**Calculated net spin moment per atom and volume per atom of crystals that contain germanium**

The table below lists the net spin moment per atom and volume per atom of 11 crystals that contain germanium, all calculated with PBE+U in VASP 6.6.1.

```
crystal,net moment per atom (μB),volume per atom (Å³)
V2GeO4 (I2_12_12_1),0.00,11.45
LiCoGe2O6 (C2/c),0.00,11.48
VMnGeO4 (I2_12_12_1),0.00,11.63
Na2VGe3O9 (P6_3/m),0.00,13.68
Cs2Ni2Ge2O7 (P-31m),0.00,13.86
VAg2GeO5 (P4/nmm),0.11,13.89
KV3Ge2O9 (P6_3/mmc),0.40,14.33
CsCrGeO4 (Pna2_1),0.43,18.74
EuPdGe2 (Immm),1.77,21.32
Gd3CoGe2 (Pnma),3.56,23.20
Cs4CoGe2O7 (P-1),0.21,23.31
```

Crystals with a larger net spin moment per atom tend to have a larger volume per atom as well, although the relation is not strict. A case that does not fit is that of CsCrGeO4 and Cs4CoGe2O7. The net spin moment per atom is 0.43 μB for CsCrGeO4 and 0.21 μB for Cs4CoGe2O7, and the volume per atom is 18.74 Å³ and 23.31 Å³, so the crystal with the larger net spin moment per atom here has the smaller volume per atom.